Below are the minimum direct gap and effective hole mass of 12 single layers, obtained from PBEsol calculations in ABINIT.

| crystal | minimum direct gap (eV) | hole mass (mₑ) |
|---|---|---|
| AlSe | 2.59 | 2.5 |
| PbCl2 | 3.58 | 1.8 |
| PbI2 | 2.82 | 1.1 |
| SnS2 | 1.80 | 0.8 |
| CdI2 | 2.66 | 0.7 |
| MoTe2 | 1.17 | 0.7 |
| GeS2 | 1.62 | 0.7 |
| MoSe2 | 1.58 | 0.6 |
| SiS2 | 2.14 | 0.6 |
| MgI2 | 4.06 | 0.6 |
| CaI2 | 4.38 | 0.5 |
| HfS2 | 1.99 | 0.2 |

AlSe has the largest effective hole mass in the table, at 2.5 mₑ, and HfS2 the smallest, at 0.2 mₑ. Between the effective hole mass and the minimum direct gap of these crystals there is no clear connection.